The table below lists the mean nearest-neighbour distance and bulk modulus of 17 crystals that contain tellurium, as calculated with PBEsol in VASP.

```
crystal               mean nearest-neighbour distance (Å)  bulk modulus (GPa)
CaMg2CdTe4 (Cm)                                      2.82               32.67
MgCd2HgTe4 (I-4)                                     2.80               40.10
MgCd2Te2Se (Cm)                                      2.67               42.83
Hg4Te3Se (Pmm2)                                      2.75               43.86
Hg3Te2S (I-4m2)                                      2.70               46.50
CdTe (P6_222)                                        2.84               47.36
Mg2ZnHgTe2S2 (Fmm2)                                  2.49               48.30
Mg3TeS2 (P31m)                                       2.49               48.35
CdPbTe2 (R-3m)                                       3.07               49.96
Cd3Hg3Te2SeS3 (P31m)                                 2.59               50.03
Hg4TeSeS2 (P3m1)                                     2.60               50.83
Cd5TeS4 (R3m)                                        2.55               55.91
CdTe (rock salt)                                     3.00               56.06
Mg3HgTe2Se2 (Pmmm)                                   2.83               57.07
Al4Te3S (Pm-3m)                                      2.83               63.11
Ag3SbTe4 (Pm-3m)                                     2.94               68.53
CoTe2 (Pnnm)                                         2.54              101.75
```

Of all the crystals listed, CoTe2 has the highest bulk modulus (101.75 GPa) and CaMg2CdTe4 the lowest (32.67 GPa). Ordering the crystals by mean nearest-neighbour distance does not bring any evident order to their bulk modulus. The mean nearest-neighbour distance of CaMg2CdTe4 (2.82 Å) is close to that of Al4Te3S (2.83 Å). Their bulk modulus, however, differs clearly: 32.67 GPa against 63.11 GPa.